# Density of states near the Fermi level and work function of films that contain cobalt

In this section we look at 9 films that contain cobalt, whose density of states near the Fermi level and work function were calculated with optB86b-vdW in VASP 6.6.1 and are given in the table below. Before these calculations were made, the crystal structures had been relaxed with a different method, r2SCAN.

```
crystal           crystal structure    film  DOS within 0.2 eV of the Fermi level (states/eV per atom)  work function (eV)
Co2PdSi6(10-10)               P-3m1   6.5 Å                                                       0.47               5.088
CoPtSiGe(100)                Pmn2_1   8.7 Å                                                       0.58               4.928
CoIrSiGe(001)                  P2_1  14.1 Å                                                       0.65               4.893
CoSi2(111)                 fluorite   9.2 Å                                                       0.72               5.310
Al5Co2NiIr2(110)               P2/m  10.6 Å                                                       0.55               4.585
ZrCoBC(100)                  P4/nmm  10.1 Å                                                       0.50               4.525
CoPt3(111)               Cu3Au type  11.1 Å                                                       1.51               5.586
ThCoSi3(100)                   I4mm  12.4 Å                                                       0.42               4.080
Al4CoIr2(0001)                 R-3m   6.6 Å                                                       0.53               4.486
```

- The density of states near the Fermi level is highest for CoPt3(111), where it reaches 1.51 states/eV per atom, and lowest for ThCoSi3(100), where it comes to 0.42 states/eV per atom.
- On the whole, crystals with a higher density of states near the Fermi level also tend to have a larger work function, although the trend is not without exceptions.
- Looking closely, Al5Co2NiIr2(110) and Co2PdSi6(10-10) do not fit the pattern. The density of states near the Fermi level is 0.55 states/eV per atom for Al5Co2NiIr2(110) and 0.47 states/eV per atom for Co2PdSi6(10-10), while the work function is 4.585 eV for Al5Co2NiIr2(110) and 5.088 eV for Co2PdSi6(10-10), so the work function of Al5Co2NiIr2(110) is smaller.